# Computed density, formation energy and volume per atom of selected crystals of space group Cm

For 10 crystals of space group Cm, the density, formation energy and volume per atom were computed with SevenNet-l3i5, using SevenNet 0.13.0. The results are given in the table. Unlike the other columns, the mean atomic mass follows from the chemical formula and needs no calculation.

| crystal | density (g/cm³) | formation energy (eV/atom) | mean atomic mass (u) | volume per atom (Å³) |
|---|---|---|---|---|
| AlBN2 | 2.975 | -1.0615 | 16.5 | 9.2 |
| GdGa2InO6 | 6.482 | -2.0754 | 50.8 | 13.0 |
| Sc2SiSnO7 | 3.954 | -2.7579 | 31.7 | 13.3 |
| NiAgAuPd | 12.450 | 0.0446 | 117.5 | 15.7 |
| MgCd3O4 | 5.586 | -1.3902 | 53.2 | 15.8 |
| Mg3Cd3Se2S4 | 4.705 | -0.9016 | 58.0 | 20.5 |
| Si3Ge3Sn2 | 4.477 | 0.0787 | 67.4 | 25.0 |
| Mg3ZnSe4 | 3.593 | -1.1052 | 56.8 | 26.2 |
| AlInBSb3 | 5.226 | 0.1589 | 86.3 | 27.4 |
| GaIn5Sb4AsP | 5.283 | -0.1560 | 103.1 | 32.4 |

The formation energy and the mean atomic mass tend to go together in this table: a higher formation energy usually comes with a higher mean atomic mass. AlBN2 and GdGa2InO6 go against this trend. AlBN2 has the higher formation energy of the two (-1.0615 eV/atom against -2.0754 eV/atom), yet its mean atomic mass (16.5 u) is lower than that of GdGa2InO6 (50.8 u). Of the crystals in the table, 3 contain oxygen. Their mean formation energy is -2.0745 eV/atom, while the others average -0.4203 eV/atom. Of all the crystals listed, AlInBSb3 has the highest formation energy, at 0.1589 eV/atom. The lowest value belongs to Sc2SiSnO7, at -2.7579 eV/atom.